The table gives calculated values of the energy above the bulk, electron affinity, layer spacing and ionisation energy for 6 sheets that contain chlorine. The calculations were done in the unnamed code with r2SCAN+rVV10.

```
crystal,form,energy above the bulk (J/m²),electron affinity (eV),layer spacing (Å),ionisation energy (eV)
MnCl3,2 layers,0.182,6.5,5.833,6.978
CrCl3,2 layers,0.218,4.9,5.769,7.370
CoCl2,4 layers,0.235,5.4,5.722,6.874
LiBiBr2Cl2,3 layers,0.237,4.0,4.968,7.006
CrClO,3 layers,0.250,4.8,7.704,6.394
Sc2CCl2,3 layers,0.252,5.0,8.879,6.147
```

Among these crystals, the energy above the bulk is highest for Sc2CCl2 (0.252 J/m²) and lowest for MnCl3 (0.182 J/m²). The ionisation energy and the energy above the bulk tend to move in opposite directions, so a higher ionisation energy usually comes with a lower energy above the bulk. An exception is CrCl3: its ionisation energy is higher than that of MnCl3 (7.370 eV against 6.978 eV), yet its energy above the bulk is higher (0.218 J/m² against 0.182 J/m²). MnCl3 and LiBiBr2Cl2 are almost equal in ionisation energy, at 6.978 eV and 7.006 eV, yet they differ clearly in energy above the bulk, which is 0.182 J/m² for MnCl3 and 0.237 J/m² for LiBiBr2Cl2.